### Computed Fermi velocity and density of states near the Fermi level across crystals of two elements

Calculations with HSE06 in VASP gave the Fermi velocity and density of states near the Fermi level of 15 crystals of two elements, which are listed here. The crystal structures had been relaxed beforehand with r2SCAN. Unlike the other columns, the mean atomic mass follows directly from the formula.

```
crystal,structure,mean Fermi velocity (×10⁵ m/s),DOS within 0.2 eV of the Fermi level (states/eV per atom),mean atomic mass (u)
TiMo,Cmmm,5.84,0.827,71.91
ZrSi,Cmcm,6.27,0.195,59.65
Ag3Sn,Imm2,11.13,0.248,110.58
TiAl,P4/mmm,6.45,0.486,37.42
WMo,Cmmm,9.88,0.357,139.90
HgO,rock salt,3.29,0.262,108.29
KN2,I4/mmm,5.66,0.476,22.37
MoN,WC type,8.08,0.426,54.98
BaSi2,CdI2 type,6.75,0.208,64.50
TiTe,NiAs type,3.65,0.408,87.73
ZrN,rock salt,12.14,0.278,52.62
TiAl3,Cu3Au type,6.80,0.436,32.20
InAs,rock salt,9.60,0.466,94.87
ZnSe,rock salt,3.83,0.157,72.18
TaRh,P4/mmm,8.38,0.563,141.93
```

TiMo shows the highest density of states near the Fermi level, 0.827 states/eV per atom, while ZnSe shows the lowest density of states near the Fermi level, 0.157 states/eV per atom. The density of states near the Fermi level varies without clear dependence on the mean atomic mass in this table. TiMo and ZnSe have nearly the same mean atomic mass (71.91 u and 72.18 u), but their density of states near the Fermi level differs clearly: 0.827 states/eV per atom against 0.157 states/eV per atom.